### Density, band gap and volume per atom for a set of crystals of space group Cm

For 8 crystals of space group Cm, density, band gap and volume per atom were computed at the PBEsol level using GPAW and are summarized in the table.

| crystal | density (g/cm³) | band gap (eV) | volume per atom (Å³) |
|---|---|---|---|
| Si3C2 | 3.1 | 0.000 | 11.7 |
| Si6Ge5Sn5 | 4.7 | 0.000 | 25.0 |
| Al2InSb2As | 4.7 | 0.581 | 28.4 |
| Ge6TeS5 | 4.9 | 0.253 | 20.6 |
| In6AsP5 | 4.9 | 0.421 | 25.7 |
| ZrSiGeN4 | 5.4 | 0.216 | 10.8 |
| GaIn4Sb2As3 | 5.7 | 0.000 | 29.3 |
| GaTlTeSe | 7.0 | 0.000 | 28.7 |

Crystals that contain indium (3 in total) show a mean band gap of 0.334 eV, compared with 0.094 eV for the others. The data give no consistent trend linking band gap to density.

Measured band gaps are usually larger than those obtained with PBEsol.